Collected here are the surface energy and mean nearest-neighbour distance of 12 films that contain palladium. None of the values is taken from experiment, since each was obtained in a PET-OMat-S calculation with UPET.

| crystal | crystal structure | film | surface energy (J/m²) | mean nearest-neighbour distance (Å) |
|---|---|---|---|---|
| Fe3CoNiPd(010) | Amm2 | 7.1 Å | 2.12 | 2.4626 |
| Ti3CoPd2Ge3(010) | Amm2 | 5.7 Å | 1.79 | 2.5276 |
| TiPdSi2(001) | P2_1/m | 13.7 Å | 1.68 | 2.4461 |
| MnFePdSi(110) | F-43m | 8.2 Å | 1.49 | 2.4785 |
| NiPdGe(100) | P4/nmm | 7.2 Å | 1.44 | 2.4130 |
| PdPtGe2(010) | Pmc2_1 | 6.1 Å | 1.34 | 2.4536 |
| AuPd(11-20) | WC type | 5.6 Å | 1.23 | 2.7368 |
| LiPd(110) | CsCl type | 10.4 Å | 1.01 | 2.5606 |
| Zn2AuPd(110) | Heusler | 4.4 Å | 0.84 | 2.6933 |
| PdSn(001) | Pnma | 12.6 Å | 0.77 | 2.7045 |
| LaPd2Sb2(100) | P4/nmm | 7.0 Å | 0.72 | 2.7700 |
| Sr4PdPb(100) | Pmn2_1 | 5.3 Å | 0.22 | 3.1247 |

A general tendency emerges from the data, in that a smaller mean nearest-neighbour distance is usually found in crystals with a higher surface energy. Not all crystals follow the trend, as Fe3CoNiPd(010) and NiPdGe(100) show. The surface energy is higher for Fe3CoNiPd(010) (2.12 J/m² versus 1.44 J/m²), but the mean nearest-neighbour distance of Fe3CoNiPd(010), 2.4626 Å, is larger than that of NiPdGe(100), 2.4130 Å. Within the table, Fe3CoNiPd(010) has the highest surface energy, at 2.12 J/m², while Sr4PdPb(100) has the lowest, at 0.22 J/m².